### Table of density and volume per atom for crystals of space group Imm2

The density and volume per atom given here for 12 crystals of space group Imm2 are calculated values, obtained with GFN1-xTB in tblite. Unlike the other columns, the mean atomic mass is derived directly from the formula rather than calculated.

| crystal | density (g/cm³) | volume per atom (Å³) | mean atomic mass (u) |
|---|---|---|---|
| HfTi4C2N3 | 7.425 | 9.751 | 43.60 |
| NbWMo2S8 | 5.856 | 17.136 | 60.43 |
| GaIn4As4N | 5.833 | 23.989 | 84.27 |
| GeC3 | 5.130 | 8.794 | 27.17 |
| SiGe7Sn2 | 5.060 | 25.399 | 77.39 |
| In5SbP4 | 4.893 | 27.820 | 81.98 |
| Si3Ge4Sn2C | 4.784 | 21.666 | 62.42 |
| Si2GeSn2 | 4.608 | 26.392 | 73.24 |
| Ga5SbP4 | 4.182 | 23.595 | 59.43 |
| Si3Sn | 3.495 | 24.106 | 50.74 |
| Al5SbP4 | 2.879 | 21.949 | 38.06 |
| AlB7P8 | 2.205 | 16.491 | 21.90 |

The volume per atom ranges from 8.794 Å³ for GeC3 to 27.820 Å³ for In5SbP4. A general tendency is observed for the volume per atom and the mean atomic mass to rise together. An exception is formed by Si2GeSn2 and GaIn4As4N: Si2GeSn2 has the larger volume per atom (26.392 Å³ against 23.989 Å³), yet its mean atomic mass is lower (73.24 u against 84.27 u). In the series Al5SbP4 21.949 Å³, Ga5SbP4 23.595 Å³, In5SbP4 27.820 Å³, one element is replaced by the next one down its group, and the volume per atom rises at each step. A mean volume per atom of 13.404 Å³ is found for the 3 crystals that contain carbon. The others average 22.986 Å³.